For 9 crystals that contain tellurium, the table gives density and mean nearest-neighbour distance. The values come from LDA calculations that I run in CP2K. The mean atomic mass is not a calculated result. It follows from the formula alone.

```
crystal      structure  density (g/cm³)  mean nearest-neighbour distance (Å)  mean atomic mass (u)
Mg2TeS            P3m1              3.2                               2.5295                  52.1
Ga3InTe2Se2       P3m1              5.5                               2.5491                  92.1
GaTe               R3m              5.6                               2.5287                  98.7
ScGaGe2Te5         R3m              6.2                               2.7851                  99.8
GeTe          wurtzite              5.2                               2.7963                 100.1
Mo2Te3Se        P2_1/m              7.6                               2.6117                 108.9
Al2HgTe4           I-4              5.9                               2.6420                 109.3
Zr2TiSnTe8        P2/m              6.6                               2.7986                 114.2
ZrTiSn2Te8        P2/m              6.6                               2.8236                 116.4
```

The density is highest for Mo2Te3Se, at 7.6 g/cm³, and lowest for Mg2TeS, at 3.2 g/cm³. The density and the mean atomic mass mostly go together. A higher density usually comes with a higher mean atomic mass.

Compare GaTe with GeTe. The density is 5.6 g/cm³ for GaTe and 5.2 g/cm³ for GeTe. The mean atomic mass is 98.7 u and 100.1 u. So GaTe has the higher density and yet the lower mean atomic mass. The atoms of GeTe are heavier, yet it is less dense than GaTe. The reason is that they take up more room, 32.156 Å³ per atom against 29.227 Å³, and density is the mean atomic mass divided by the volume per atom.